Each row of the table is one of 14 films that contain bismuth. The columns hold surface energy and minimum direct gap. These were obtained from calculations with PBE in Quantum ESPRESSO.

```
crystal          crystal structure    film  surface energy (J/m²)  minimum direct gap (eV)
AgBiO2(110)                 Pmc2_1   7.0 Å                  0.103                      1.4
BiSb3Te4S2(010)                 Cm   4.2 Å                  0.123                      1.6
TlBiSeS(100)                  C2/m  15.1 Å                  0.129                      0.8
AgBiS(010)                    Pnma   4.4 Å                  0.210                      0.6
Bi2Se3(001)                   Pnma   5.7 Å                  0.245                      1.0
InBi(110)              zinc blende   9.7 Å                  0.252                      0.2
BiSb(11-20)                    R3m   9.0 Å                  0.296                      0.4
Li3Bi(0001)               P6_3/mmc  17.0 Å                  0.324                      0.9
Bi2SeO2(101)                I4/mmm   7.5 Å                  0.333                      1.9
Li2ScBiS4(010)                C2/m   7.6 Å                  0.462                      2.4
SrAuBi(11-20)             P6_3/mmc   4.9 Å                  0.503                      0.8
KBiS2(11-20)                  R-3m   6.2 Å                  0.507                      0.9
Sc2BiN3(010)                  Immm   7.2 Å                  0.631                      0.8
LuScBiSb(11-20)                R3m   4.3 Å                  0.788                      0.8
```

The highest surface energy in the table is that of LuScBiSb(11-20), 0.788 J/m². The lowest is that of AgBiO2(110), 0.103 J/m². No clear tendency links the surface energy to the minimum direct gap in these data.